Below are the maximum gap near the Fermi level, change in volume per atom and maximum atomic spin moment of 9 zinc-doped crystals that contain oxygen. Each value comes from an HSE06 calculation carried out in the unnamed plane-wave code.

```
crystal	crystal structure	defect	max. gap near the Fermi level (eV)	change in volume (%)	max. spin moment of an atom (μB)
AlAgO2	Pna2_1	Zn-doped, cell of 32 atoms	1.36	0.6	0.412
GeO2	P3_121	Zn-doped, cell of 27 atoms	2.65	3.5	0.798
LiO	P6_3/mmc	Zn-doped, cell of 72 atoms	3.14	1.4	0.073
In2Si2O7	C2/m	Zn-doped, cell of 33 atoms	3.53	-0.6	0.296
Li7TaO6	R3	Zn-doped, cell of 28 atoms	3.58	4.9	0.111
YGaO3	P6_3cm	Zn-doped, cell of 30 atoms	3.63	0.6	0.199
NbInO4	P2/c	Zn-doped, cell of 24 atoms	4.08	-0.7	0.397
SiO2	P4_12_12	Zn-doped, cell of 24 atoms	4.25	1.2	0.444
MgAl2O4	Cmcm	Zn-doped, cell of 70 atoms	5.64	0.9	0.577
```

In this table, the maximum gap near the Fermi level and the change in volume per atom show no clear relation to each other.